### Table of electron affinity, band gap and ionisation energy for sheets that contain germanium

Calculations with LDA in GPAW 26.7.0 gave the electron affinity, band gap and ionisation energy of 8 sheets that contain germanium. The table shows the results. These calculations start from structures relaxed beforehand with r2SCAN+rVV10.

```
crystal             form  electron affinity (eV)  band gap (eV)  ionisation energy (eV)
Ge2Sb2Se5       2 layers                    4.98            0.3                     5.2
GeSnSb4Te8  single layer                    4.21            0.5                     4.8
Ge2Bi2Se5   single layer                    5.10            0.6                     5.7
GeSnBi4Te8      2 layers                    4.33            0.6                     5.0
GeSnSeS         2 layers                    4.19            0.9                     5.1
Ge2TeSe         2 layers                    3.69            0.9                     4.6
Sc2Ge2S5    single layer                    5.36            1.0                     6.3
GeO             3 layers                    4.08            1.1                     5.1
```

In this table, the electron affinity of Sc2Ge2S5 is the largest, at 5.36 eV. That of Ge2TeSe is the smallest, at 3.69 eV. In most cases, a higher ionisation energy comes with a larger electron affinity.

GeO and GeSnSb4Te8 break the pattern. The ionisation energy is 5.1 eV for GeO and 4.8 eV for GeSnSb4Te8. The electron affinity is 4.08 eV for GeO and 4.21 eV for GeSnSb4Te8, so that of GeO is smaller. Crystals that contain tellurium number 3. On average their electron affinity is 4.08 eV, against 4.74 eV for the others.